Net spin moments per atom computed for crystals that contain oxygen

Table 1 gives calculated values of net spin moments per atom for 18 crystals that contain oxygen. The calculations used r2SCAN and were run in Quantum ESPRESSO. The atomic positions and cell shapes had been optimised with PBE in advance. Mean atomic masses are fixed by the composition. They do not depend on the calculations. Calculations of this kind do not show whether all of these crystals can be made. Some of them exist only on paper.

```
crystal     structure  mean atomic mass (u)  net moment per atom (μB)
MoO2         fluorite                    43                     0.667
Na2TiNiO4        P2/m                    27                     0.250
LaYTi2O6        P-3m1                    42                     0.042
MoO2         P4_2/mnm                    43                     0.667
Sr2HfRuO6        I4/m                    55                     0.200
MnO          wurtzite                    35                     2.500
TiVO4            Cmmm                    27                     0.167
LaTiO3          P-3m1                    47                     0.000
TaVO4            Cmmm                    49                     0.333
BaSrMnCoO5       Pmmm                    47                     0.697
Cu4O3        I4_1/amd                    43                     0.261
CuO2            Fd-3m                    32                     0.337
Sr2HfRuO6      P4/mbm                    55                     0.200
TiAlO3            R3c                    25                     0.200
ZrMnO3            R3c                    39                     0.000
Na2FeCoO4       P-3m1                    28                     0.797
Li2ZrNiO4        C2/m                    28                     0.250
VWO4             Cmmm                    50                     0.368
```

Within this table, the mean atomic mass and the net spin moment per atom show no evident correlation.